Listed here are 9 point defects in crystals that contain gallium together with their maximum shift of a host atom, defect formation energy and outward shift of the neighbours, which were computed with PET-OMat-S+D3(BJ) using UPET 0.3.1.

| crystal | crystal structure | defect | max. shift of a host atom (Å) | defect formation energy (eV) | mean outward shift of neighbours (Å) |
|---|---|---|---|---|---|
| Al2GaInO6 | R3 | Al-on-In antisite, cell of 40 atoms | 0.23 | -3.4 | -0.171 |
| Ga4Te2SeS | P3m1 | Se-on-Te antisite (site 3 of 4), cell of 48 atoms | 0.10 | -0.6 | -0.100 |
| GaInS2 | P-6m2 | In-on-Ga antisite, cell of 32 atoms | 0.17 | 0.2 | 0.135 |
| GaAlN2 | Cm | Ga-on-Al antisite (site 1 of 3), cell of 24 atoms | 0.05 | 1.9 | 0.049 |
| AlGa2In2P5 | R3m | P-on-Ga antisite (site 1 of 2), cell of 30 atoms | 0.20 | 2.4 | -0.019 |
| Ga7InSe8 | P3m1 | Ga vacancy (site 4 of 7), cell of 47 atoms | 1.20 | 2.5 | -0.623 |
| Ga2SeS | P-3m1 | Ga-on-Se antisite (site 1 of 2), cell of 48 atoms | 0.65 | 3.0 | 0.251 |
| GaAlP2 | P3m1 | Al vacancy, cell of 35 atoms | 0.23 | 5.1 | -0.184 |
| Sc2Zn2GaInO8 | Cm | Sc vacancy (site 2 of 2), cell of 27 atoms | 0.72 | 11.8 | 0.239 |

Within this set, knowing the defect formation energy of a crystal says little about its outward shift of the neighbours. The outward shift of the neighbours ranges from -0.623 Å for the Ga vacancy in Ga7InSe8 up to 0.251 Å for the Ga-on-Se antisite in Ga2SeS.

The defects are neutral, and their energies refer to atoms exchanged with the pure elements.